# Films that contain silicon: mean nearest-neighbour distance and surface energy

The values in this table are calculated mean nearest-neighbour distance and surface energy for 14 films that contain silicon, obtained with MACE-MPA-0 as implemented in MACE 0.3.16.

| crystal | crystal structure | film | mean nearest-neighbour distance (Å) | surface energy (J/m²) |
|---|---|---|---|---|
| SrAl2Si2(11-20) | P-3m1 | 4.2 Å | 2.6109 | 0.855 |
| SiGeO4(010) | Cmmm | 9.3 Å | 1.8182 | 1.071 |
| Zn2SiO4(010) | Pbam | 4.7 Å | 1.8340 | 0.888 |
| Al2SiGeO7(010) | Cm | 7.9 Å | 1.7344 | 1.585 |
| TiSiO4(100) | Cmmm | 9.4 Å | 1.7898 | 0.714 |
| Fe3Si(110) | Fm-3m | 7.9 Å | 2.4118 | 2.159 |
| Co3Si2(11-20) | P-6m2 | 7.5 Å | 2.2767 | 1.802 |
| CoSi2(111) | fluorite | 15.3 Å | 2.3071 | 1.507 |
| TiMoSi2Ge2(100) | C2 | 6.3 Å | 2.5577 | 1.573 |
| Si4C(010) | C2/m | 7.0 Å | 1.9725 | 0.959 |
| PdPtSi2(010) | P2_1/m | 3.6 Å | 2.4115 | 1.112 |
| SiO2(0001) | P3_121 | 10.9 Å | 1.6037 | 2.201 |
| SnSiO4(010) | Cmmm | 12.9 Å | 1.8665 | 1.080 |
| TaIrSi2(100) | Pmn2_1 | 4.1 Å | 2.4566 | 1.229 |

Here the mean nearest-neighbour distance shows no consistent relation to the surface energy. The surface energy hardly differs between Fe3Si(110) (2.159 J/m²) and SiO2(0001) (2.201 J/m²), while the mean nearest-neighbour distance does: 2.4118 Å against 1.6037 Å.